**Films with (110) faces: surface energy and mean nearest-neighbour distance**

The table below gives surface energy and mean nearest-neighbour distance for 9 films with (110) faces, calculated with PET-MAD-S 1.6+D3(BJ) using UPET.

| crystal | crystal structure | film | surface energy (J/m²) | mean nearest-neighbour distance (Å) |
|---|---|---|---|---|
| InAlN2(110) | I-42d | 8.3 Å | 2.17 | 1.91 |
| NbNO(110) | I4_1md | 5.6 Å | 1.55 | 1.88 |
| Ba2CaMoO6(110) | Fm-3m | 12.0 Å | 1.27 | 2.12 |
| Mg2Ge(110) | antifluorite | 11.2 Å | 1.11 | 2.71 |
| InP(110) | zinc blende | 16.9 Å | 0.85 | 2.53 |
| AlSb(110) | zinc blende | 15.4 Å | 0.78 | 2.65 |
| AlCuS2(110) | I-42d | 5.7 Å | 0.77 | 2.21 |
| Ba2S3(110) | I4_1md | 4.3 Å | 0.50 | 2.62 |
| LiI(110) | rock salt | 4.2 Å | 0.26 | 2.70 |

Of the crystals listed, Mg2Ge(110) has the largest mean nearest-neighbour distance (2.71 Å) and NbNO(110) the smallest (1.88 Å). Across the table, a higher surface energy tends to go with a smaller mean nearest-neighbour distance. Mg2Ge(110) and AlCuS2(110) go against this tendency. Mg2Ge(110) has the higher surface energy of the two (1.11 J/m² against 0.77 J/m²), yet its mean nearest-neighbour distance (2.71 Å) is larger than that of AlCuS2(110) (2.21 Å).